## Crystals that contain aluminium: elastic constant C44, elastic constant C12, maximum zone-centre phonon frequency without LO shift and Fermi velocity

The table below lists the elastic constant C44, elastic constant C12, maximum zone-centre phonon frequency without LO shift and Fermi velocity of 10 crystals that contain aluminium, calculated with PBEsol in the unnamed plane-wave code.

| crystal | C44 (GPa) | C12 (GPa) | max. phonon at Γ, no LO shift (cm⁻¹) | mean Fermi velocity (×10⁵ m/s) |
|---|---|---|---|---|
| AlCuRh (half-Heusler) | 5.94 | 147.3 | 285.0 | 5.73 |
| AlRhRuW (P4mm) | 169.48 | 111.2 | 334.9 | 5.31 |
| AlCu2Ag (F-43m) | 80.83 | 138.8 | 263.2 | 12.35 |
| AlRu2Mo (P4/mmm) | 126.51 | 202.8 | 329.5 | 3.84 |
| AlAu2 (I4/mmm) | 49.02 | 144.1 | 198.4 | 11.52 |
| Al2RhMo (P4/mmm) | 118.35 | 81.5 | 394.2 | 5.72 |
| Al2PtRh (P4/mmm) | 100.02 | 235.6 | 389.2 | 5.92 |
| AlMoN2 (P3m1) | 60.02 | 149.0 | 732.3 | 2.36 |
| TiAlC2 (P4/mmm) | 85.93 | 168.4 | 598.9 | 4.28 |
| BaAlGe (P-6m2) | 36.87 | 30.3 | 340.6 | 4.36 |

Where the maximum zone-centre phonon frequency without LO shift is higher, the Fermi velocity is in most cases lower. Compared with AlRu2Mo, Al2RhMo has the higher maximum zone-centre phonon frequency without LO shift (394.2 cm⁻¹ against 329.5 cm⁻¹), but its Fermi velocity, 5.72 ×10⁵ m/s, is higher than the 3.84 ×10⁵ m/s of AlRu2Mo. A further exception is found for Al2PtRh and AlRhRuW: Al2PtRh has the higher maximum zone-centre phonon frequency without LO shift (389.2 cm⁻¹ against 334.9 cm⁻¹), yet its Fermi velocity is higher, at 5.92 ×10⁵ m/s compared with 5.31 ×10⁵ m/s for AlRhRuW. The 3 crystals that contain molybdenum have a mean maximum zone-centre phonon frequency without LO shift of 485.3 cm⁻¹, while the others average 344.3 cm⁻¹. For maximum zone-centre phonon frequency without LO shift, the extremes are AlMoN2 with 732.3 cm⁻¹ and AlAu2 with 198.4 cm⁻¹.